### Point defects in crystals that contain sulfur: maximum atomic spin moment, substitution energy and gap between filled and empty levels

Here we look at 6 point defects in crystals that contain sulfur. Their maximum atomic spin moment, substitution energy and gap between filled and empty levels were calculated with PBEsol, using VASP, and are collected in the table.

```
crystal     crystal structure                      defect  max. spin moment of an atom (μB)  substitution energy (eV)  gap between filled and empty levels (eV)
Cs2S3                  Cmc2_1   P-doped, cell of 30 atoms                              0.23                       0.2                                      0.58
BaAl2Se2S2               Cccm   P-doped, cell of 28 atoms                              0.29                       2.9                                      0.15
MgZn4Se4S                 R3m  Bi-doped, cell of 30 atoms                              0.31                       2.2                                      0.05
CuInS2                  I-42d  Co-doped, cell of 32 atoms                              1.64                       0.9                                      0.00
FeAg2SnS4                Fmm2  Ge-doped, cell of 32 atoms                              3.04                       0.2                                      0.04
Zn4SeS3                 P-43m  Fe-doped, cell of 32 atoms                              3.19                       1.6                                      0.00
```

Crystals with a larger maximum atomic spin moment mostly have a smaller gap between filled and empty levels. Check Ge-doped FeAg2SnS4 and Co-doped CuInS2 for yourself. Ge-doped FeAg2SnS4 has the larger maximum atomic spin moment (3.04 μB, against 1.64 μB for Co-doped CuInS2), yet its gap between filled and empty levels (0.04 eV) is larger than that of Co-doped CuInS2 (0.00 eV). The defects are neutral, and their energies are for atoms exchanged with the pure elements.